## Worked example with crystals with the rock-salt structure and their Young's modulus, bulk modulus and lattice parameter a

Each row of the table below is one of 13 crystals with the rock-salt structure. The columns give the Young's modulus, bulk modulus and lattice parameter a, which we calculated with RPBE in VASP.

```
crystal,Young's modulus (GPa),bulk modulus (GPa),a (Å)
CrN,292.51,206.4,4.198
NbN,316.07,295.6,4.439
ScBi,72.12,53.5,6.101
PbTe,55.22,34.9,6.642
ScSb,85.31,61.3,5.949
SnTe,62.82,36.7,6.476
ScN,346.84,186.4,4.552
TiN,434.87,261.9,4.276
HfN,374.82,258.2,4.560
ZrN,355.92,238.5,4.619
PbS,72.96,49.1,6.062
YS,106.40,87.5,5.571
GeTe,89.24,44.5,6.073
```

Looking down the Young's modulus column, we found the largest value for TiN (434.87 GPa) and the smallest for PbTe (55.22 GPa). The Young's modulus and the bulk modulus tended to move together. Crystals whose Young's modulus was higher mostly had a bulk modulus that was higher. The trend did not hold for every pair. HfN had the higher Young's modulus (374.82 GPa against 316.07 GPa), yet its bulk modulus (258.2 GPa) was lower than that of NbN (295.6 GPa). The mean Young's modulus was 353.50 GPa for the 6 crystals that contain nitrogen and 77.72 GPa for all the others.